For 6 crystals that contain germanium I have put together the median optical transition energy, reflectance at 589 nm and onset of strong absorption below. None of these numbers are measured. They come from r2SCAN (shifted to the G0W0@r2SCAN gap) calculations run in VASP.

| crystal | median optical transition energy (eV) | reflectance at 589 nm (%) | onset of absorption above 10 per μm (eV) |
|---|---|---|---|
| MgBe3Ge4P8 (C2) | 5.404 | 28.4 | 3.091 |
| BeGeP2 (I-42d) | 5.498 | 28.3 | 3.305 |
| MgBeGe2P4 (I-4) | 5.384 | 28.1 | 2.919 |
| Mg3BeGe4P8 (C2) | 5.367 | 27.3 | 2.947 |
| MgGeP2 (I-42d) | 5.237 | 26.9 | 2.995 |
| Li8GeSnO8 (Amm2) | 12.695 | 5.9 | 6.363 |

There is a tendency for a higher median optical transition energy to go with a higher onset of strong absorption. It is a tendency, not a strict rule. Compare MgBeGe2P4 with MgGeP2: the median optical transition energy is 5.384 eV for MgBeGe2P4 and 5.237 eV for MgGeP2, so MgBeGe2P4 has the higher median optical transition energy. Even so, its onset of strong absorption of 2.919 eV is lower than the 2.995 eV of MgGeP2. Of the crystals in the table, Li8GeSnO8 has the highest median optical transition energy (12.695 eV) and MgGeP2 the lowest median optical transition energy (5.237 eV).